Table of band gap and lattice parameter a for crystals of space group I4_1/amd

Here we list 9 crystals of space group I4_1/amd together with their band gap and lattice parameter a. The values are results of WC calculations that we run in GPAW. Unlike the other values, the mean atomic mass follows directly from the formula.

| crystal | band gap (eV) | a (Å) | mean atomic mass (u) |
|---|---|---|---|
| TiO2 | 2.09 | 3.780 | 26.6 |
| LiInO2 | 1.92 | 4.343 | 38.4 |
| ZrO2 | 3.91 | 3.991 | 41.1 |
| LiSbS2 | 0.00 | 5.381 | 48.2 |
| SrCu2O2 | 1.73 | 5.411 | 49.3 |
| SnO2 | 1.60 | 4.006 | 50.2 |
| HfO2 | 4.32 | 3.998 | 70.2 |
| Cu2PbO2 | 0.67 | 5.440 | 73.3 |
| Sb | 0.00 | 5.998 | 121.8 |

As a rule, where the lattice parameter a is larger, the band gap is smaller. Compare HfO2 with TiO2: HfO2 has the larger lattice parameter a, 3.998 Å against 3.780 Å, while its band gap of 4.32 eV is larger than the 2.09 eV of TiO2. The series TiO2 2.09 eV, ZrO2 3.91 eV, HfO2 4.32 eV replaces one element by the next one down its group, and the band gap grows each time.